**Density and volume per atom for a set of crystals of three elements**

The following table gives calculated values of density and volume per atom for 7 crystals of three elements. All values were obtained with revM06 in VASP.

| crystal | structure | density (g/cm³) | volume per atom (Å³) |
|---|---|---|---|
| AlAuTe2 | I-42d | 6.63 | 29.98 |
| LaAlO3 | cubic perovskite | 6.54 | 10.86 |
| AlGa3O6 | R3 | 5.91 | 9.33 |
| AlGaO3 | R3c | 5.35 | 8.99 |
| AlAgTe2 | I-42d | 5.26 | 30.77 |
| Al3GaO6 | R3 | 4.71 | 8.69 |
| LaAlS3 | cubic perovskite | 4.28 | 20.33 |

No clear relation between the volume per atom and the density is evident in this table. The density of a crystal equals its mean atomic mass divided by its volume per atom. With the mass in u and the volume in Å³, multiplying by 1.6605 gives the density in g/cm³. Of the crystals in the table, 4 contain oxygen. Their mean volume per atom is 9.47 Å³, while that of the remaining crystals is 27.03 Å³. AlAgTe2 stands at the upper end of the range, with a volume per atom of 30.77 Å³, and Al3GaO6 at the lower end, with 8.69 Å³.